### Mean nearest-neighbour distance and formation energy of crystals of space group Pmc2_1 that contain germanium

The mean nearest-neighbour distance and formation energy shown here were obtained from PBEsol calculations in VASP for 11 crystals of space group Pmc2_1 that contain germanium.

| crystal | mean nearest-neighbour distance (Å) | formation energy (eV/atom) |
|---|---|---|
| Co4Si3Ge | 2.27 | -0.53 |
| Ni4SiGe | 2.32 | -0.50 |
| VCo4Ge | 2.37 | -0.22 |
| NiRuGe2 | 2.38 | -0.34 |
| NiPdGe2 | 2.39 | -0.43 |
| CoAgGe2 | 2.40 | -0.07 |
| Ir4Si3Ge | 2.43 | -0.62 |
| Pt4Si3Ge | 2.43 | -0.67 |
| GeSnSeS | 2.51 | -0.37 |
| TiPtGe2 | 2.55 | -0.50 |
| ZrPdGe2 | 2.60 | -0.51 |

No clear relation between formation energy and mean nearest-neighbour distance could be seen in this table. The highest formation energy in the table was found for CoAgGe2, at -0.07 eV/atom, while the lowest formation energy was that of Pt4Si3Ge, at -0.67 eV/atom. For the 4 crystals that contain silicon, the mean formation energy came to -0.58 eV/atom, compared with -0.35 eV/atom for all the others.